The numbers in this table are calculated, not measured: band gaps for 9 crystals with the zinc-blende structure, from WC runs in FLEUR. All geometries had been relaxed with r2SCAN before this step. Mean atomic mass comes straight from the formula, not from the calculations.

| crystal | band gap (eV) | mean atomic mass (u) |
|---|---|---|
| BN | 4.344 | 12.4 |
| AlN | 3.223 | 20.5 |
| AlP | 1.467 | 29.0 |
| HgSe | 0.000 | 139.8 |
| GaN | 1.662 | 41.9 |
| ZnTe | 1.092 | 96.5 |
| InN | 0.000 | 64.4 |
| InSb | 0.000 | 118.3 |
| CdS | 0.937 | 72.2 |

On the whole, crystals with a larger band gap have a lower mean atomic mass, though not every pair follows this. ZnTe and InN don't fit this. The band gap of ZnTe is larger (1.092 eV vs. 0.000 eV), but its mean atomic mass of 96.5 u is higher than the 64.4 u of InN. Swapping one element for the next one down its group lowers the band gap each time: BN 4.344 eV, AlN 3.223 eV, GaN 1.662 eV, InN 0.000 eV.